## Point defects in crystals that contain aluminium: calculated maximum shift of a host atom and gap between filled and empty levels

We calculated the maximum shift of a host atom and gap between filled and empty levels of 12 point defects in crystals that contain aluminium with r2SCAN+D3(BJ)-ATM in the unnamed code, and the table collects the results.

| crystal | crystal structure | defect | max. shift of a host atom (Å) | gap between filled and empty levels (eV) |
|---|---|---|---|---|
| AlGaInSb3 | Imm2 | In interstitial, cell of 31 atoms | 3.028 | 0.00 |
| Al2Ga2SnO8 | C2/m | Al vacancy, cell of 38 atoms | 0.265 | 0.57 |
| Al3Ga3Sb5As | Cm | As-on-Ga antisite (next to 1 As and 3 Sb), cell of 24 atoms | 0.160 | 0.00 |
| AlInO3 | R3c | O vacancy, cell of 39 atoms | 0.406 | 2.11 |
| AlIn3Sb3N | R3m | Al-on-Sb antisite, +1.2% biaxial strain in the (0001) plane, cell of 32 atoms | 0.416 | 0.00 |
| Al3Ga2InN6 | Pm | N-on-Al antisite (site 3 of 3), cell of 24 atoms | 0.252 | 1.14 |
| GaAlN2 | Cm | Al-on-Ga antisite (site 1 of 3), cell of 48 atoms | 0.054 | 3.56 |
| AlIn3P4 | P-43m | Li interstitial, cell of 33 atoms | 0.076 | 0.00 |
| Sc3AlN4 | R-3m | N vacancy (next to 6 Sc), cell of 31 atoms | 0.060 | 0.00 |
| AlGa2InO6 | R3 | O interstitial, cell of 41 atoms | 0.675 | 2.98 |
| AlP | wurtzite | O interstitial, cell of 49 atoms | 0.434 | 2.09 |
| Al2InP3 | P3m1 | P vacancy (next to 3 Al and 1 In), −2.4% biaxial strain in the (0001) plane, cell of 23 atoms | 0.786 | 0.00 |

Of all entries, the In interstitial in AlGaInSb3 has the largest maximum shift of a host atom (3.028 Å) and the Al-on-Ga antisite in GaAlN2 has the smallest (0.054 Å). Knowing the maximum shift of a host atom of a crystal in this table says little about its gap between filled and empty levels. A mean maximum shift of a host atom of 1.201 Å holds for the 3 crystals that contain antimony, against 0.334 Å for the rest.